Outward shift of the neighbours, maximum shift of a host atom and defect formation energy in point defects in crystals that contain selenium

What follows is a table of outward shift of the neighbours, maximum shift of a host atom and defect formation energy for 16 point defects in crystals that contain selenium, all of it calculated with PET-OMat-S in UPET 0.3.1.

| crystal | crystal structure | defect | mean outward shift of neighbours (Å) | max. shift of a host atom (Å) | defect formation energy (eV) |
|---|---|---|---|---|---|
| ZrHfSe4 | R-3m | Se vacancy (next to 3 Hf, 3 Se and 1 Zr), cell of 23 atoms | −0.22 | 0.73 | −0.04 |
| Ge4Te2SeS | Pm | Se-on-Te antisite (site 1 of 2), −1.5% biaxial strain in the (010) plane, cell of 32 atoms | −0.07 | 0.13 | −0.40 |
| Zn2Cd3TeSe4 | Imm2 | Se vacancy (next to 3 Cd and 1 Zn), cell of 29 atoms | −0.30 | 0.83 | 2.52 |
| ZrSnSe4 | Imma | Zr-on-Sn antisite, cell of 24 atoms | −0.05 | 0.11 | −3.08 |
| NiAsSe | P2_13 | Se-on-Ni antisite, cell of 24 atoms | 0.22 | 0.25 | 2.09 |
| Cd3Se2S | Cm | S vacancy (site 2 of 2), cell of 23 atoms | −0.18 | 0.80 | 2.63 |
| CdHgSeS | R3m | Hg-on-Cd antisite, cell of 28 atoms | 0.02 | 0.02 | 0.92 |
| Ga2HgSe4 | I-4 | Hg-on-Ga antisite (site 1 of 2), cell of 35 atoms | 0.22 | 0.23 | 1.68 |
| Mn2SeS | R-3m | Se-on-Mn antisite, cell of 28 atoms | 0.37 | 0.54 | 1.48 |
| NaInSe2 | R-3m | Na-on-In antisite, cell of 28 atoms | 0.17 | 0.17 | 1.04 |
| Sn2SeS3 | Imm2 | Se vacancy, cell of 23 atoms | 0.11 | 0.44 | 1.23 |
| Ga2SeS | – | Ga vacancy (next to 1 Ga and 3 Se), sheet, cell of 35 atoms | −0.32 | 1.36 | 2.08 |
| ZnHgSeS | R3m | Hg-on-S antisite, cell of 28 atoms | 0.19 | 1.58 | 1.82 |
| Cu2SeS | P3m1 | S vacancy (site 2 of 3), cell of 35 atoms | 0.28 | 0.57 | 1.21 |
| Cd8TeSe3S4 | Pm | S-on-Se antisite (site 3 of 3), cell of 32 atoms | −0.08 | 0.08 | −0.01 |
| FeCu2Se2S | P3m1 | Fe-on-Cu antisite (next to 4 S), cell of 36 atoms | −0.06 | 0.17 | −0.30 |

I see a general tendency for the defect formation energy to be higher when the maximum shift of a host atom is larger. It is a tendency, not a law. The Se vacancy in ZrHfSe4 and the Hg-on-Ga antisite in Ga2HgSe4 break the pattern. With 0.73 Å, the Se vacancy in ZrHfSe4 has the larger maximum shift of a host atom (against 0.23 Å for the Hg-on-Ga antisite in Ga2HgSe4), while its defect formation energy of −0.04 eV is lower than the 1.68 eV of the Hg-on-Ga antisite in Ga2HgSe4. I found another exception in the Se-on-Te antisite in Ge4Te2SeS and the Hg-on-Cd antisite in CdHgSeS. Although the Se-on-Te antisite in Ge4Te2SeS has the larger maximum shift of a host atom of the two, 0.13 Å versus 0.02 Å, its defect formation energy is lower: −0.40 eV against 0.92 eV for the Hg-on-Cd antisite in CdHgSeS. Of all the crystals in the table, the S vacancy in Cd3Se2S has the highest defect formation energy, 2.63 eV. The lowest defect formation energy, −3.08 eV, belongs to the Zr-on-Sn antisite in ZrSnSe4.

The defects carry no charge, and their energies refer to atoms exchanged with the pure elements.